The values in the following table are the maximum gap near the Fermi level and maximum atomic spin moment of 8 point defects in crystals that contain oxygen. I obtained them from TASK calculations carried out in VASP. The structures used here had been relaxed beforehand with PBEsol, not with the method of the calculations themselves.

```json
[
  {"crystal": "BaZrO3", "crystal structure": "cubic perovskite", "defect": "4.17% P", "max. gap near the Fermi level (eV)": 1.9, "max. spin moment of an atom (μB)": 0.36},
  {"crystal": "SrO2", "crystal structure": "Cmcm", "defect": "Sc-doped, cell of 48 atoms", "max. gap near the Fermi level (eV)": 2.9, "max. spin moment of an atom (μB)": 0.60},
  {"crystal": "SrTiO3", "crystal structure": "cubic perovskite", "defect": "25% Gd", "max. gap near the Fermi level (eV)": 3.1, "max. spin moment of an atom (μB)": 6.59},
  {"crystal": "Sc2Ge2O7", "crystal structure": "C2/m", "defect": "Bi-doped, cell of 33 atoms", "max. gap near the Fermi level (eV)": 3.3, "max. spin moment of an atom (μB)": 0.24},
  {"crystal": "GdTaO4", "crystal structure": "C2/c", "defect": "Cl-doped, cell of 24 atoms", "max. gap near the Fermi level (eV)": 4.4, "max. spin moment of an atom (μB)": 6.76},
  {"crystal": "LaNbO4", "crystal structure": "C2/c", "defect": "Ba-doped, cell of 24 atoms", "max. gap near the Fermi level (eV)": 4.8, "max. spin moment of an atom (μB)": 0.09},
  {"crystal": "Al2O3", "crystal structure": "R-3c", "defect": "Ce-doped, cell of 40 atoms", "max. gap near the Fermi level (eV)": 5.1, "max. spin moment of an atom (μB)": 0.98},
  {"crystal": "SrSiO3", "crystal structure": "cubic perovskite", "defect": "Sc-doped, cell of 40 atoms", "max. gap near the Fermi level (eV)": 5.2, "max. spin moment of an atom (μB)": 0.80}
]
```

Knowing the maximum gap near the Fermi level of a crystal in this table tells little about its maximum atomic spin moment. No crystal here exceeds the maximum gap near the Fermi level of Sc-doped SrSiO3, which is 5.2 eV, and none falls below that of BaZrO3 with 4.17% P, which is 1.9 eV.